Calculated maximum shift of a host atom and outward shift of the neighbours of point defects in crystals that contain copper

For 12 point defects in crystals that contain copper, the table gives the maximum shift of a host atom and outward shift of the neighbours as we calculate them with PET-OMat-S, using UPET.

| crystal | crystal structure | defect | max. shift of a host atom (Å) | mean outward shift of neighbours (Å) |
|---|---|---|---|---|
| Al2CuO4 | spinel | Al vacancy, cell of 27 atoms | 0.23 | 0.192 |
| ZnCu2GeTe4 | I-4 | Ge-on-Zn antisite, +0.8% biaxial strain in the (001) plane, cell of 40 atoms | 0.11 | 0.101 |
| CrCuS2 | R3m | Cr-on-Cu antisite, cell of 28 atoms | 0.07 | 0.017 |
| Na3CuO2 | Ibam | Na vacancy (4-fold site), cell of 23 atoms | 2.46 | 0.006 |
| Co2CuS4 | spinel | Cu vacancy, cell of 27 atoms | 0.03 | 0.002 |
| Ti2AlCu | Pmmm | Cu-on-Al antisite, cell of 32 atoms | 0.04 | −0.021 |
| Hf2Cu | I4/mmm | Cu-on-Hf antisite, −1% biaxial strain in the (001) plane, cell of 27 atoms | 0.07 | −0.034 |
| Cu2ZnSnS4 | I-4 | Sn vacancy, cell of 31 atoms | 0.14 | −0.041 |
| ZrCuSiAs | P4/nmm | Cu vacancy, cell of 31 atoms | 0.06 | −0.043 |
| MnCuAs | Pnma | Cu-on-As antisite, cell of 24 atoms | 0.16 | −0.064 |
| Ba2LaTaCu2O8 | P4/mmm | La-on-Ba antisite, cell of 28 atoms | 0.14 | −0.074 |
| NiCu5Sn2 | Pmm2 | Sn vacancy (site 1 of 2), cell of 31 atoms | 0.17 | −0.083 |

The Cu vacancy in Co2CuS4 gives the smallest maximum shift of a host atom we find in this table, 0.03 Å, while the Na vacancy in Na3CuO2 gives the largest maximum shift of a host atom, 2.46 Å. Sorting by maximum shift of a host atom leaves the outward shift of the neighbours without a clear pattern. The 3 crystals that contain oxygen have a mean maximum shift of a host atom of 0.94 Å, the others one of 0.09 Å.